# Calculated volume per atom and density of crystals that contain strontium

The table gives calculated values for 11 crystals that contain strontium. It shows the volume per atom and density. We used SevenNet-l3i5 in SevenNet for all of them.

```
crystal,volume per atom (Å³),density (g/cm³)
Sr5AlIn4 (P4/mmm),33.09,4.64
SrCaGe (Pnma),30.98,3.58
BaSrTi2S6 (P4/mmm),22.34,3.81
Sr2MgN2 (I4/mmm),20.46,3.69
Ba3SrNb2O9 (P6_3/mmc),17.30,5.31
BaSrPrSbO6 (F-43m),16.22,5.97
Sr2NbPbO6 (P4/mmm),15.23,6.23
Sr3HfNb2O9 (P-3m1),13.86,6.16
Sr2ZrRuO6 (Amm2),13.71,5.61
Sr2Si2GeO8 (P4bm),13.62,4.05
SrTi2PbO6 (Amm2),12.68,6.37
```

- The density is highest for SrTi2PbO6, at 6.37 g/cm³. It is lowest for SrCaGe, at 3.58 g/cm³.
- The volume per atom and the density tend to move in opposite directions. A crystal with a larger volume per atom usually has a lower density.
- BaSrPrSbO6 and Sr2Si2GeO8 go against this trend. The volume per atom of BaSrPrSbO6 is larger (16.22 Å³ against 13.62 Å³). But its density is higher (5.97 g/cm³ against 4.05 g/cm³).
- Why is BaSrPrSbO6 denser than Sr2Si2GeO8 if its atoms take more space? Its atoms are heavier on average. The mean atomic mass of BaSrPrSbO6 is 58.4 u, and that of Sr2Si2GeO8 is 33.2 u.
- Taking only the 7 crystals that contain oxygen, the mean density is 5.67 g/cm³. Taking all the others, it is 3.93 g/cm³.